For 11 crystals that contain zinc, volume per atom, formation energy, longitudinal speed of sound and transverse speed of sound were calculated with PET-OMat-S+D3(BJ), using UPET. The results are tabulated below.

```
crystal	structure	volume per atom (Å³)	formation energy (eV/atom)	longitudinal speed of sound (km/s)	transverse speed of sound (km/s)
MgZnSi2As4	I-4	22.3	-0.1904	5.271	2.898
Y4MgZnS8	F-43m	23.6	-1.9144	5.357	2.663
ZnSe	wurtzite	22.7	-0.6541	4.318	2.270
Zn2TeSe	Pm	25.3	-0.5068	3.966	2.100
ScZnCdCuS4	I-4	21.2	-0.9754	4.823	2.003
CsZnAs	P-6m2	30.5	-0.3919	3.394	1.961
ZnCd5SeS5	Cm	24.7	-0.6796	4.113	1.901
ZnHgS2	P3m1	22.5	-0.4971	3.867	1.862
ZnCd3Se3S	Amm2	26.2	-0.5840	3.782	1.788
Zn3Cd8HgSe10S2	P1	26.6	-0.5568	3.670	1.716
ZnCd4HgSe5S	P1	27.2	-0.5172	3.531	1.626
```

Longitudinal speed of sound is highest for Y4MgZnS8, at 5.357 km/s, and lowest for CsZnAs, at 3.394 km/s. Longitudinal speed of sound and volume per atom tend to move in opposite directions: where longitudinal speed of sound is higher, volume per atom is usually smaller. Y4MgZnS8 and ScZnCdCuS4 go against this tendency. Y4MgZnS8 has the higher longitudinal speed of sound (5.357 km/s against 4.823 km/s), yet its volume per atom is larger: 23.6 Å³ against 21.2 Å³. The 3 crystals that contain mercury have a mean longitudinal speed of sound of 3.689 km/s. The others average 4.378 km/s.